### Calculated substitution energy and density of states near the Fermi level of point defects in crystals that contain platinum

The table covers 7 point defects in crystals that contain platinum. Its columns give the substitution energy and density of states near the Fermi level. Every value comes from a calculation with PBEsol in the unnamed plane-wave code.

| crystal | crystal structure | defect | substitution energy (eV) | DOS within 0.4 eV of the Fermi level (states/eV per atom) |
|---|---|---|---|---|
| Al3Pt2 | P-3m1 | Sn-doped, cell of 45 atoms | 1.22 | 0.18 |
| CoPtO2 | R-3m | F-doped, cell of 28 atoms | 1.19 | 0.38 |
| BaPtSi3 | I4mm | Au-doped, cell of 25 atoms | 1.12 | 0.32 |
| Ti3PtSi4 | Pm | Mo-doped, cell of 32 atoms | 0.97 | 0.61 |
| ThLaPt4Si4 | Cmmm | Ga-doped, cell of 30 atoms | 0.39 | 0.55 |
| Pt3Rh | P4/mmm | Pd-doped, +2.4% biaxial strain in the (001) plane, cell of 32 atoms | 0.04 | 1.60 |
| Pt | fcc | Mg-doped, cell of 27 atoms | −2.45 | 1.33 |

In substitution energy, Sn-doped Al3Pt2 leads the table with 1.22 eV. Mg-doped Pt comes last with −2.45 eV. The substitution energy tends to fall as the density of states near the Fermi level rises. It is mostly lower where the density of states near the Fermi level is higher. F-doped CoPtO2 is an exception. Its density of states near the Fermi level is higher than that of Au-doped BaPtSi3, 0.38 states/eV per atom against 0.32 states/eV per atom. Yet its substitution energy is higher, 1.19 eV against 1.12 eV. The defects considered are neutral. Energies use the pure elements as the source and sink of atoms.